This table covers 17 crystals that contain carbon. For each of them it gives the elastic constant C12 and Young's modulus. The values come from MACE-MPA-0 calculations run in MACE.

| crystal | structure | C12 (GPa) | Young's modulus (GPa) |
|---|---|---|---|
| Ti3AlC | Pm-3m | 96 | 220.8 |
| ZrTa8AlC6 | P-6m2 | 199 | 244.8 |
| Zr3TaC4 | Pm-3m | 161 | 506.8 |
| HfC | zinc blende | 124 | 130.2 |
| GePb6C5 | P31m | 51 | 85.6 |
| Ta2Nb2SiC3 | R3m | 163 | 251.8 |
| Zr3Hf3C2N2 | R32 | 143 | 261.3 |
| Ge2SnC3 | P3m1 | 96 | 175.9 |
| NbSi4Ge4C | R3m | 57 | 53.7 |
| HfMoC | P3m1 | 136 | 151.3 |
| AlGaMo4C2 | P-6m2 | 112 | 229.1 |
| ZrVC2 | P4/mmm | 191 | 376.9 |
| Ti3Nb2C2N3 | R3m | 184 | 402.3 |
| GePb5C4 | R3m | 49 | 55.0 |
| HfTi6C2N5 | R3m | 137 | 430.9 |
| Si2GeSnC2 | P3m1 | 75 | 93.9 |
| Si9Sn2C | P3 | 45 | 78.4 |

Sorted by elastic constant C12, the table starts with Si9Sn2C at 45 GPa. It ends with ZrTa8AlC6 at 199 GPa. Crystals with a higher Young's modulus mostly have a higher elastic constant C12 as well.

An exception appears with HfTi6C2N5 and ZrTa8AlC6. With 430.9 GPa, HfTi6C2N5 has the higher Young's modulus, while ZrTa8AlC6 has 244.8 GPa. The elastic constant C12 of HfTi6C2N5, 137 GPa, is lower than the 199 GPa of ZrTa8AlC6. Split the table into the 5 crystals that contain germanium and the others. The mean elastic constant C12 is 66 GPa in the first group. It is 141 GPa in the second.